### Lattice parameter c and transverse speed of sound across crystals of space group P31m that contain phosphorus

The table below lists 11 crystals of space group P31m that contain phosphorus with their lattice parameter c and transverse speed of sound, all of them calculated with PBEsol in the unnamed code.

| crystal | c (Å) | transverse speed of sound (km/s) |
|---|---|---|
| B6PN5 | 4.41 | 9.427 |
| B6P5N | 5.11 | 7.576 |
| Al6PN5 | 5.17 | 5.557 |
| Ga6PN5 | 5.37 | 3.987 |
| B6SbP5 | 5.40 | 6.191 |
| GaB5P6 | 5.45 | 6.194 |
| Mg3SiGe2P3N3 | 6.06 | 3.586 |
| Al3Ga2InP6 | 6.40 | 3.586 |
| Al5InP6 | 6.42 | 3.829 |
| Al3GaIn2P6 | 6.49 | 3.362 |
| GaIn5P6 | 6.73 | 2.701 |

On the whole, the larger the lattice parameter c, the lower the transverse speed of sound, as a rule rather than without fail. The tendency does not hold for every pair. GaB5P6 has the larger lattice parameter c (5.45 Å against 5.17 Å for Al6PN5), yet its transverse speed of sound of 6.194 km/s is higher than that of Al6PN5, at 5.557 km/s. B6PN5 comes out with the highest transverse speed of sound in the table, 9.427 km/s, while GaIn5P6 has the lowest, 2.701 km/s. Keep in mind that the calculations say nothing about whether each crystal can be made, and some of these exist only on paper.